Set: 9 films with (010) faces. Quantities: minimum direct gap and ionisation energy. Source: AM05 calculations in SIESTA. Relaxation of the structures preceded these runs and used r2SCAN.

| crystal | crystal structure | film | minimum direct gap (eV) | ionisation energy (eV) |
|---|---|---|---|---|
| OsP2(010) | Pnnm | 11.8 Å | 0.57 | 5.2 |
| Si2Ge3Sn(010) | Imm2 | 12.1 Å, H-capped | 0.70 | 4.0 |
| Ge2Sb2Te5(010) | Cm | 6.0 Å | 0.72 | 4.4 |
| Pb3TeSe2(010) | C2/c | 13.2 Å | 0.82 | 4.6 |
| ZnSiAsP(010) | Cc | 11.6 Å | 1.09 | 5.2 |
| Al4GaSb5(010) | Imm2 | 10.9 Å | 1.25 | 4.6 |
| Ta2O5(010) | Pmmn | 6.5 Å | 2.82 | 5.4 |
| ZrTiO4(010) | P2_1/m | 7.7 Å | 3.73 | 7.2 |
| Y2Si2O7(010) | P2_1/c | 10.8 Å | 4.36 | 6.2 |

Of all entries, ZrTiO4(010) shows the highest ionisation energy, 7.2 eV. At the other end is Si2Ge3Sn(010), with 4.0 eV. A larger minimum direct gap usually goes with a higher ionisation energy in this table. The trend fails for Ge2Sb2Te5(010) against OsP2(010). Minimum direct gap: 0.72 eV and 0.57 eV. Ionisation energy: 4.4 eV and 5.2 eV. The ionisation energy of Ge2Sb2Te5(010) is lower despite the larger minimum direct gap.